Films with (110) faces: mean nearest-neighbour distance and ionisation energy

The table below holds calculated values of mean nearest-neighbour distance and ionisation energy for 12 films with (110) faces. All of them come from HSE06 runs in the unnamed code.

```
crystal        crystal structure    film  mean nearest-neighbour distance (Å)  ionisation energy (eV)
SiO2(110)                 rutile   8.9 Å                                 1.73                     9.0
YTaO4(110)                  C2/c   4.7 Å                                 1.93                     7.4
HfO2(110)                 P2_1/c   7.2 Å                                 2.01                     7.0
Mn2As2O7(110)               C2/m  10.4 Å                                 1.76                     7.0
ZnBeTe2(110)               I-42d   4.1 Å                                 2.41                     6.1
Ti3Pb2O8(110)               C2/m  16.0 Å                                 1.95                     6.0
HfCu2Se3(110)               C2/m   7.5 Å                                 2.39                     5.9
CdSiP2(110)                I-42d  10.0 Å                                 2.30                     5.9
Ba2Sn3O8(110)               C2/m  17.1 Å                                 2.12                     5.9
MgVO3(110)                  Cmcm   9.3 Å                                 1.77                     5.8
AuSbTe(110)                 C2/c   8.4 Å                                 2.70                     5.1
Pb7Se2S5(110)               C2/m   8.2 Å                                 2.73                     5.1
```

Crystals with a higher ionisation energy mostly have a smaller mean nearest-neighbour distance. ZnBeTe2(110) and MgVO3(110) go against this tendency: ZnBeTe2(110) has the higher ionisation energy (6.1 eV against 5.8 eV), yet its mean nearest-neighbour distance is larger (2.41 Å against 1.77 Å).